We calculated the estimated Vickers hardness, transverse speed of sound, formation energy and Poisson's ratio of 6 crystals of space group Amm2 with SevenNet-0, using SevenNet, and list them in the following table.

```
crystal,estimated Vickers hardness (GPa),transverse speed of sound (km/s),formation energy (eV/atom),Poisson's ratio
Ga3InSb4,2.15,1.6,-0.1270,0.337
In4SbP3,2.63,1.9,-0.1502,0.327
In4As3P,2.84,1.9,-0.2234,0.316
Ga3InSbAs3,3.03,2.0,-0.2575,0.316
Ga4As3P,4.31,2.4,-0.3670,0.305
Al4As3P,5.55,3.3,-0.5329,0.294
```

The highest transverse speed of sound in the table belongs to Al4As3P (3.3 km/s), the lowest transverse speed of sound to Ga3InSb4 (1.6 km/s). Across the table, a higher formation energy generally occurs with a lower transverse speed of sound. Along Al4As3P 3.3 km/s, Ga4As3P 2.4 km/s, In4As3P 1.9 km/s, where one element moves down its group, each step brings a drop in transverse speed of sound. A mean transverse speed of sound of 1.8 km/s holds for the 3 crystals that contain antimony, compared with 2.5 km/s for the remaining ones.